**Maximum atomic spin moment and density of states near the Fermi level for point defects in crystals that contain nickel**

For 18 point defects in crystals that contain nickel, the table shows maximum atomic spin moment and density of states near the Fermi level. These are results of LDA calculations run in SIESTA. Crystal structures were relaxed with PBE before these calculations.

| crystal | crystal structure | defect | max. spin moment of an atom (μB) | DOS within 0.4 eV of the Fermi level (states/eV per atom) |
|---|---|---|---|---|
| GaNi3 | Cu3Au type | Bi-doped, cell of 32 atoms | 0.00 | 0.96 |
| NiRuSi4 | P4/mmm | Mn-doped, cell of 24 atoms | 0.66 | 0.44 |
| CoNi3Si8 | Pmmm | Co-on-Si antisite (next to 2 Co, 2 Ni and 6 Si), cell of 24 atoms | 0.91 | 0.40 |
| V6Ni16Si7 | Fm-3m | Sb-doped, cell of 29 atoms | 1.03 | 0.97 |
| Ni4Si3Ge | Pm | Co-doped, cell of 32 atoms | 1.53 | 0.42 |
| Co2NiCu3 | P-3m1 | 12.5% Pd | 1.57 | 0.91 |
| CoNiCu2 | Cm | Ir-doped, cell of 24 atoms | 1.65 | 1.05 |
| Co3Ni2Pt2 | I4/mmm | 25% Ag | 1.72 | 1.36 |
| Fe2Ni | I4/mmm | 20% Zn | 2.47 | 0.86 |
| Fe2Ni3 | R-3m | 16.7% Mn | 2.51 | 1.42 |
| Fe2CoNi | Pmmm | 25% Pt | 2.63 | 1.08 |
| Fe2NiPt | Cmmm | 25% Co | 2.72 | 0.90 |
| Fe3CoNiPd | Amm2 | 25% Pt | 2.75 | 1.00 |
| FeNi3 | I4/mmm | 12.5% Zn | 2.80 | 1.07 |
| FeCoNiPt | Pmmm | 12.5% Au, −1% biaxial strain in the (001) plane | 2.89 | 0.91 |
| CoNiF4 | Cmmm | Cr-doped, cell of 24 atoms | 2.91 | 0.77 |
| MnFeNi2 | P4/mmm | 12.5% Cu | 3.17 | 1.06 |
| MnFe2Ni7Pd2 | Pm | 7.14% Al | 3.36 | 0.88 |

The lowest density of states near the Fermi level is that of the Co-on-Si antisite in CoNi3Si8, 0.40 states/eV per atom. The highest is that of Fe2Ni3 with 16.7% Mn, 1.42 states/eV per atom. Knowing the maximum atomic spin moment of a crystal in this table says little about its density of states near the Fermi level. Taking the 4 crystals that contain silicon, the density of states near the Fermi level averages 0.56 states/eV per atom, against 1.02 states/eV per atom for the remainder. Fe2Ni with 20% Zn and Fe2Ni3 with 16.7% Mn have nearly the same maximum atomic spin moment (2.47 μB and 2.51 μB) but clearly different density of states near the Fermi level: 0.86 states/eV per atom against 1.42 states/eV per atom.